### Volume per atom and minimum direct gap of crystals of space group Pm

The table lists volume per atom and minimum direct gap for 11 crystals of space group Pm, calculated with rev-vdW-DF2 in CP2K 2026.2. The mean atomic mass requires no calculation, only the formula. Whether all of these crystals can be made does not follow from the calculations. Some are known only on paper.

\begin{tabular}{lrrr}
\hline
crystal & volume per atom (Å³) & minimum direct gap (eV) & mean atomic mass (u) \\
\hline
Zr4Se7S & 25.27 & 0.251 & 79.15 \\
SnPb3Te2Se2 & 33.39 & 0.325 & 144.18 \\
Ge8Se7S & 24.00 & 0.771 & 72.87 \\
NaAuH2S2 & 17.38 & 0.944 & 47.68 \\
MoSeS & 19.63 & 1.085 & 68.99 \\
Mo4TeSe3S4 & 20.27 & 1.099 & 73.05 \\
W4TeSe3S4 & 20.26 & 1.157 & 102.34 \\
WMoSe2S2 & 19.58 & 1.300 & 83.64 \\
SnPbI2Br2 & 39.32 & 1.858 & 123.25 \\
Sc3InO6 & 12.68 & 2.583 & 34.57 \\
GaAl3N4 & 10.90 & 3.422 & 25.84 \\
\hline
\end{tabular}

Where the mean atomic mass is higher, the volume per atom is mostly larger as well. The trend does not hold for WMoSe2S2 and Ge8Se7S. WMoSe2S2 has the higher mean atomic mass, 83.64 u against 72.87 u, but its volume per atom is smaller, 19.58 Å³ against 24.00 Å³. SnPbI2Br2 has the largest volume per atom (39.32 Å³), GaAl3N4 the smallest volume per atom (10.90 Å³).